The table lists minimum direct gaps for 10 crystals that contain indium, calculated with PBE0 in the unnamed plane-wave code. Before the property calculations, each structure was relaxed with LDA. The mean atomic mass follows directly from each formula and is not an output of the calculations.

| crystal | structure | minimum direct gap (eV) | mean atomic mass (u) |
|---|---|---|---|
| InSb | wurtzite | 1.2 | 118.3 |
| InAs | wurtzite | 1.2 | 94.9 |
| InP | wurtzite | 2.3 | 72.9 |
| Ga2In3As2P3 | Imm2 | 2.0 | 72.7 |
| InN | wurtzite | 1.5 | 64.4 |
| AlIn3P4 | P-43m | 2.9 | 61.9 |
| Y2ScInN4 | R-3m | 3.3 | 49.2 |
| ScInCdO4 | R3m | 3.6 | 48.0 |
| InGaZnO4 | R3m | 3.8 | 44.8 |
| InAlN2 | P3m1 | 2.9 | 42.5 |

A larger minimum direct gap generally goes with a lower mean atomic mass here, though not in every case. Not every pair fits. Although the minimum direct gap of InP is larger than that of InN (2.3 eV, 1.5 eV), its mean atomic mass, 72.9 u, is higher than the 64.4 u of InN.